# Calculated maximum gap near the Fermi level and maximum atomic spin moment for point defects in crystals that contain indium

Entries: 15 point defects in crystals that contain indium. Columns: maximum gap near the Fermi level and maximum atomic spin moment, as calculated with PBEsol in Quantum ESPRESSO.

| crystal | crystal structure | defect | max. gap near the Fermi level (eV) | max. spin moment of an atom (μB) |
|---|---|---|---|---|
| GaInO3 | R3c | 12.5% Cd | 1.532 | 0.10 |
| AlInB4N6 | Cm | Si-doped, cell of 36 atoms | 2.313 | 0.05 |
| InCuO2 | R-3m | In vacancy, cell of 27 atoms | 0.951 | 0.25 |
| YAlIn2N4 | Pm | Cd-doped, cell of 32 atoms | 0.765 | 0.14 |
| AlGa2InO6 | R3 | Al vacancy, cell of 39 atoms | 2.474 | 0.30 |
| In2Si2O7 | C2/m | 14.3% N | 1.306 | 0.47 |
| MgAlInO4 | R3m | Zn-doped, cell of 28 atoms | 2.248 | 0.20 |
| ScInPN | R3m | P vacancy, cell of 27 atoms | 0.751 | 0.16 |
| Rb3InS3 | C2/m | Rb vacancy (next to 6 S), cell of 27 atoms | 2.421 | 0.10 |
| Mg3GaInO6 | R3m | N-doped, cell of 33 atoms | 1.776 | 0.53 |
| InF3 | R-3c | Pb-doped, −1.5% biaxial strain in the (0001) plane, cell of 32 atoms | 2.172 | 0.17 |
| Al2Ga2InN5 | Cm | Ga vacancy (site 2 of 2), cell of 29 atoms | 1.131 | 0.48 |
| In2CdO4 | spinel | Cd vacancy, cell of 27 atoms | 1.038 | 0.41 |
| InGaZnO4 | R3m | Sr-doped, cell of 28 atoms | 1.433 | 0.08 |
| ScAlGaInO6 | R3 | Pb-doped, cell of 40 atoms | 1.613 | 0.14 |

Across these entries the maximum atomic spin moment and the maximum gap near the Fermi level vary without a clear pattern between them. N-doped Mg3GaInO6 has the largest maximum atomic spin moment (0.53 μB), Si-doped AlInB4N6 the smallest (0.05 μB).